### Change in volume per atom and maximum gap near the Fermi level of point defects in crystals that contain selenium

Calculations with PBE+D3(BJ) in VASP 6.6.1 gave the change in volume per atom and maximum gap near the Fermi level listed here for 14 point defects in crystals that contain selenium.

```
crystal        crystal structure                                                                defect  change in volume (%)  max. gap near the Fermi level (eV)
Bi2TeSe2                    R-3m                                            As-doped, cell of 35 atoms                -1.770                               0.544
BiSb3Se6                     R3m                                                               16.7% P                -4.792                               0.280
HfSnSeS3                    P3m1                                            Zr-doped, cell of 24 atoms                 0.083                               0.410
Sb2TeSeS                     R3m  Cl-doped, −1.5% biaxial strain in the (0001) plane, cell of 35 atoms                 1.048                               0.358
Sc2BiSbTe2Se4                 P1                                             P-doped, cell of 30 atoms                -2.225                               0.247
Sb4Te3Se3                    P-1                                            Cl-doped, cell of 30 atoms                 1.118                               0.204
W3MoSe3S5                     Cm                                                                 10% P                -0.824                               0.474
HfSeS                       P2/m                                             I-doped, cell of 24 atoms                 2.056                               0.475
W2SeS3                      P3m1                                            Te-doped, cell of 24 atoms                 3.087                               0.711
Bi2Sb2Te5Se                  R3m                                                              16.7% Pb                -0.390                               0.236
Mo4Se3S5                      Pm                                                                20% Cl                 0.740                               0.296
WSeS                      P6_3mc                                            Re-doped, cell of 24 atoms                -1.000                               0.583
Sb2Te2Se                     R3m                                            Mg-doped, cell of 35 atoms                -0.989                               0.244
Mo2Se3S                   Pmn2_1                                            Cl-doped, cell of 24 atoms                -0.877                               0.570
```

The change in volume per atom is largest for Te-doped W2SeS3 (3.087 %) and smallest for BiSb3Se6 with 16.7% P (-4.792 %). Sorting the crystals by change in volume per atom reveals no clear pattern in the maximum gap near the Fermi level. Of the crystals, 4 contain bismuth. Their mean change in volume per atom is -2.294 %, compared with 0.444 % for the remainder.